Birefringence, transverse speed of sound and effective electron mass for a set of crystals that contain gallium

The table lists the birefringence, transverse speed of sound and effective electron mass of 6 crystals that contain gallium, calculated with PBE in Quantum ESPRESSO.

```
crystal            birefringence, extraordinary less ordinary index  transverse speed of sound (km/s)  electron mass (mₑ)
Al3GaS6 (R3)                                                   0.04                               3.8                 0.7
Al5GaN6 (P31m)                                                 0.05                               5.7                 0.3
Ga3BP4 (P-43m)                                                 0.00                               4.0                 0.3
Al5GaN6 (R3)                                                   0.05                               5.6                 0.3
ScGaN2 (P3m1)                                                 −0.05                               3.6                 0.2
GaN (zinc blende)                                              0.00                               4.2                 0.1
```

In most cases, a crystal whose birefringence is higher also has a higher transverse speed of sound. Al3GaS6 and GaN run against this tendency. Al3GaS6 has the higher birefringence, 0.04 against 0.00, but its transverse speed of sound, 3.8 km/s, is lower than the 4.2 km/s of GaN. In the table, Al5GaN6 (P31m) has the highest transverse speed of sound, at 5.7 km/s, and ScGaN2 has the lowest transverse speed of sound, at 3.6 km/s.